### Comparing mean nearest-neighbour distance and surface energy across films that contain copper

In this example we look at 14 films that contain copper. For each of them the table gives the mean nearest-neighbour distance and surface energy, all calculated with MACE-MPA-0 using MACE 0.3.16.

| crystal | crystal structure | film | mean nearest-neighbour distance (Å) | surface energy (J/m²) |
|---|---|---|---|---|
| LiZrNbCu(010) | Pmm2 | 10.9 Å | 2.6401 | 1.2 |
| Al2Cu(101) | I4/mcm | 3.7 Å | 2.4798 | 1.0 |
| CoCu3(001) | Cmcm | 7.0 Å | 2.4398 | 1.6 |
| ZnNi2Cu(110) | Heusler | 6.1 Å | 2.4442 | 1.6 |
| AlCuAg(100) | I4mm | 11.0 Å | 2.5816 | 1.2 |
| CuAu(100) | Pmmn | 7.0 Å | 2.5645 | 1.1 |
| CuAuSn2(11-20) | P-6m2 | 6.5 Å | 2.6711 | 0.6 |
| Cu3Sb(100) | Pmmn | 4.3 Å | 2.5485 | 0.7 |
| CuWO4(010) | P2/c | 5.5 Å | 1.8984 | 0.2 |
| Ti2CoCuSb2(11-20) | R3m | 8.4 Å | 2.4917 | 1.3 |
| LiIn4Cu(100) | I422 | 6.7 Å | 2.7475 | 0.5 |
| FeCuSe2(11-20) | P3m1 | 5.9 Å | 2.3586 | 0.2 |
| CuInS2(110) | I-42d | 9.9 Å | 2.3334 | 0.4 |
| LiCuSn2(11-20) | P-3m1 | 4.2 Å | 2.6653 | 0.6 |

For these crystals, the surface energy varies without any clear link to the mean nearest-neighbour distance. The mean nearest-neighbour distance of LiZrNbCu(010) (2.6401 Å) is almost equal to that of CuAuSn2(11-20) (2.6711 Å), and yet their values of surface energy are clearly apart: 1.2 J/m² for LiZrNbCu(010) and 0.6 J/m² for CuAuSn2(11-20).